Calculations with PBEsol in Quantum ESPRESSO give the formation energy and minimum direct gap of the 12 crystals that contain arsenic shown in the table.

```
crystal             formation energy (eV/atom)  minimum direct gap (eV)
Ga3Sb2As5 (Imm2)                        -0.083                     0.86
PdAs2 (C2/c)                            -0.268                     0.46
Mg3AsP (Pmm2)                           -0.554                     1.18
Al2GaBiAs2 (I-4m2)                      -0.164                     0.21
Ag3AsS3 (R3c)                           -0.092                     1.37
B6AsP5 (Cm)                             -0.363                     1.09
Ga3AsP2 (P-4m2)                         -0.369                     1.25
AuAsP2Se7 (C2)                           0.083                     0.69
Al2GaIn2As5 (Cm)                        -0.306                     0.53
SrLi2MgAsPO8 (P3)                       -2.394                     4.47
Al4Ga2AsP5 (Cm)                         -0.497                     1.54
Cs2AgAsCl6 (Fm-3m)                      -1.291                     2.24
```

Crystals with a larger minimum direct gap generally have a lower formation energy. Although the minimum direct gap of Ga3Sb2As5 is larger than that of PdAs2 (0.86 eV against 0.46 eV), its formation energy is higher (-0.083 eV/atom against -0.268 eV/atom). Of the crystals listed, SrLi2MgAsPO8 has the largest minimum direct gap (4.47 eV) and Al2GaBiAs2 the smallest minimum direct gap (0.21 eV).

Whether each of these crystals can be made is not shown by such calculations. Some of them exist only on paper.